### Calculated maximum shift of a host atom and density of states near the Fermi level of selenium vacancies

Each of the 19 selenium vacancies in the table was calculated with PBE+D3(BJ) in VASP, and the rows give the resulting maximum shift of a host atom and density of states near the Fermi level.

```
crystal       crystal structure                                                defect  max. shift of a host atom (Å)  DOS within 0.4 eV of the Fermi level (states/eV per atom)
NbVSe4                    P-6m2            Se vacancy (next to 3 V), cell of 23 atoms                          0.710                                                       0.63
TaVSe4                    P-6m2            Se vacancy (next to 3 V), cell of 23 atoms                          0.721                                                       0.62
LiTi3Se6                  P-3m1            Se vacancy (site 1 of 3), cell of 29 atoms                          0.305                                                       0.52
HfTiTe2Se2                 P3m1           Se vacancy (next to 3 Hf), cell of 23 atoms                          0.054                                                       0.49
ZrTeSe                    P-6m2                          Se vacancy, cell of 23 atoms                          0.989                                                       0.48
Nb2WMoSe8                  Pmm2  Se vacancy (next to 2 Mo and 1 Nb), cell of 23 atoms                          0.132                                                       0.47
Hf2TiTa2Se10               P3m1           Se vacancy (site 4 of 10), cell of 44 atoms                          0.179                                                       0.43
NbMo3Se8                   Pmm2            Se vacancy (site 3 of 4), cell of 23 atoms                          0.048                                                       0.38
TiSn2Se6                    R-3                          Se vacancy, cell of 35 atoms                          0.410                                                       0.38
Pt4Te3Se4S                 P3m1            Se vacancy (site 3 of 4), cell of 35 atoms                          0.146                                                       0.36
NbMoSe2S2                 P-6m2                          Se vacancy, cell of 23 atoms                          0.050                                                       0.32
NbW3Se8                    Pmm2            Se vacancy (site 1 of 4), cell of 23 atoms                          0.094                                                       0.31
TiMoSe4                   P-6m2           Se vacancy (next to 3 Ti), cell of 23 atoms                          0.616                                                       0.30
TaW3Se8                   P-6m2            Se vacancy (site 2 of 4), cell of 35 atoms                          0.081                                                       0.22
GeSn3Se8                   C2/m            Se vacancy (site 1 of 4), cell of 23 atoms                          0.565                                                       0.22
NbW3Se4S4                  P3m1            Se vacancy (site 1 of 4), cell of 35 atoms                          0.014                                                       0.22
VWMo2Se8                  P-6m2            Se vacancy (site 2 of 4), cell of 35 atoms                          1.548                                                       0.21
TiWMo2Se8                 P-6m2            Se vacancy (site 4 of 4), cell of 35 atoms                          0.081                                                       0.21
ZrSnSe2S2                    Pm  Se vacancy (next to 2 Sn and 1 Zr), cell of 23 atoms                          0.298                                                       0.16
```

In these data the maximum shift of a host atom does not follow the density of states near the Fermi level in any evident way. Of all crystals in the table, the Se vacancy in NbVSe4 has the highest density of states near the Fermi level, at 0.63 states/eV per atom, and the Se vacancy in ZrSnSe2S2 the lowest, at 0.16 states/eV per atom.